## Change in volume per atom, distance to the site's neighbours and maximum gap near the Fermi level of point defects in crystals that contain sulfur: calculated values

For 6 point defects in crystals that contain sulfur, the change in volume per atom, distance to the site's neighbours and maximum gap near the Fermi level were calculated with r2SCAN+rVV10, using the unnamed code, and are listed below.

| crystal | crystal structure | defect | change in volume (%) | mean distance to neighbours (Å) | max. gap near the Fermi level (eV) |
|---|---|---|---|---|---|
| CdCuAgSiS4 | I-4 | Au-doped, cell of 32 atoms | -0.75 | 2.4950 | 1.2 |
| SnS2 | P6_3mc | 12.5% Hf | 0.06 | 2.5649 | 1.0 |
| Ge8Se7S | Pm | As-doped, cell of 32 atoms | -1.28 | 2.5120 | 1.0 |
| GeSnS3 | P2_1/c | Bi-doped, cell of 40 atoms | 1.89 | 2.7037 | 0.6 |
| InAgS2 | I-42d | Pb-doped, cell of 32 atoms | 1.39 | 2.6769 | 0.6 |
| Bi2Te2S | R-3m | As-doped, cell of 35 atoms | -1.84 | 2.7949 | 0.5 |

In the table, the change in volume per atom of Bi-doped GeSnS3 (1.89 %) is the largest, and that of As-doped Bi2Te2S (-1.84 %) the smallest. No consistent trend connects the distance to the site's neighbours with the change in volume per atom here.